### Crystals that contain aluminium: computed volume per atom and density

Below you find the volume per atom and density for 7 crystals that contain aluminium. The numbers are calculated values. We used PBEsol in Quantum ESPRESSO. The mean atomic mass is not a calculated result. It follows from the formula.

```
crystal      structure  mean atomic mass (u)  volume per atom (Å³)  density (g/cm³)
AlGa2In3Sb6       P31m                   103                 31.63              5.4
Al2GaSb3          Imm2                    81                 28.90              4.7
AlGa5As6          P3m1                    69                 22.73              5.0
AlInAsN           P3m1                    58                 18.65              5.1
AlFeCo2         P4/mmm                    50                 11.13              7.5
AlGaCu2O4        P-31m                    36                 10.40              5.7
SrHfAl2O6          R32                    42                 10.16              6.8
```

- Of all crystals here, AlFeCo2 has the highest density: 7.5 g/cm³. Al2GaSb3 has the lowest density: 4.7 g/cm³.
- The volume per atom and the density mostly move in opposite directions here. Where the volume per atom is larger, the density is usually lower.
- Compare AlGa2In3Sb6 with AlGa5As6. The volume per atom is 31.63 Å³ for AlGa2In3Sb6 and 22.73 Å³ for AlGa5As6. By the tendency, you would expect the opposite of what we find: the density of AlGa2In3Sb6 is higher, 5.4 g/cm³ against 5.0 g/cm³.
- Compare mean atomic masses: 103 u for AlGa2In3Sb6 and 69 u for AlGa5As6. The heavier atoms of AlGa2In3Sb6 explain why it is denser than AlGa5As6, although its volume per atom is larger. Since density is mean atomic mass divided by volume per atom, nothing else is needed.
- Among the crystals that contain gallium, 4 in all, the mean density is 5.2 g/cm³. Among the others it is 6.5 g/cm³.